Crystals of space group Fmm2 that contain sulfur: density, lattice parameter b and lattice parameter c

The table lists density, lattice parameter b and lattice parameter c for 6 crystals of space group Fmm2 that contain sulfur, calculated with HSE06 in the unnamed code.

| crystal | density (g/cm³) | b (Å) | c (Å) |
|---|---|---|---|
| ZnAg2GeSe2S2 | 5.1 | 7.9198 | 12.316 |
| ZnCu2PbSe2S2 | 5.8 | 8.0088 | 11.292 |
| CdCu2SnSe2S2 | 5.2 | 8.1404 | 11.233 |
| Ge2Se3S | 5.1 | 8.6111 | 8.839 |
| Sn2Se3S | 5.6 | 8.9225 | 8.920 |
| Pb2Se3S | 7.2 | 9.0104 | 9.019 |

In most cases, the lattice parameter b decreases as the lattice parameter c increases. One exception is Pb2Se3S compared with Ge2Se3S: its lattice parameter c is larger (9.019 Å against 8.839 Å), but its lattice parameter b is larger (9.0104 Å against 8.6111 Å). The lattice parameter c is largest for ZnAg2GeSe2S2, at 12.316 Å, and smallest for Ge2Se3S, at 8.839 Å. Along Ge2Se3S 8.839 Å, Sn2Se3S 8.920 Å, Pb2Se3S 9.019 Å, where only one element changes down its group, the lattice parameter c rises at each step.